# Crystals that contain copper, calculated maximum atomic spin moments

The table lists maximum atomic spin moments for 12 crystals that contain copper, calculated with rSCAN in VASP 6.6.1. Structural relaxation preceded these calculations and was done with PBE. Mean atomic masses follow from the chemical formulas and are not results of the calculations.

```json
[
  {"crystal": "V2Cu2O7", "structure": "C2/m", "max. spin moment of an atom (μB)": 0.609, "mean atomic mass (u)": 31.00},
  {"crystal": "ZnCuO2", "structure": "Pmc2_1", "max. spin moment of an atom (μB)": 0.614, "mean atomic mass (u)": 40.23},
  {"crystal": "CuSnO3", "structure": "C2/m", "max. spin moment of an atom (μB)": 0.626, "mean atomic mass (u)": 46.05},
  {"crystal": "Ta2Cu2O7", "structure": "C2/m", "max. spin moment of an atom (μB)": 0.658, "mean atomic mass (u)": 54.63},
  {"crystal": "Co4NiCu", "structure": "Cm", "max. spin moment of an atom (μB)": 1.868, "mean atomic mass (u)": 59.66},
  {"crystal": "Co2Cu2N", "structure": "P4/mmm", "max. spin moment of an atom (μB)": 1.888, "mean atomic mass (u)": 51.79},
  {"crystal": "MgCo2CuN", "structure": "P4/mmm", "max. spin moment of an atom (μB)": 1.928, "mean atomic mass (u)": 43.94},
  {"crystal": "Co2Ni3Cu", "structure": "Cm", "max. spin moment of an atom (μB)": 1.968, "mean atomic mass (u)": 59.58},
  {"crystal": "CoCuAu", "structure": "P3m1", "max. spin moment of an atom (μB)": 2.017, "mean atomic mass (u)": 106.48},
  {"crystal": "Cr4InCuS8", "structure": "F-43m", "max. spin moment of an atom (μB)": 3.055, "mean atomic mass (u)": 45.92},
  {"crystal": "MnCuSb", "structure": "I-4m2", "max. spin moment of an atom (μB)": 4.212, "mean atomic mass (u)": 80.08},
  {"crystal": "MnCu2SnSe2S2", "structure": "Fmm2", "max. spin moment of an atom (μB)": 4.301, "mean atomic mass (u)": 65.35}
]
```

The maximum atomic spin moment is largest for MnCu2SnSe2S2, at 4.301 μB, and smallest for V2Cu2O7, at 0.609 μB. The maximum atomic spin moment and the mean atomic mass largely follow each other: a larger maximum atomic spin moment usually comes with a higher mean atomic mass. Cr4InCuS8 departs from this. Its maximum atomic spin moment is larger than that of Co4NiCu (3.055 μB against 1.868 μB), yet its mean atomic mass is lower (45.92 u against 59.66 u).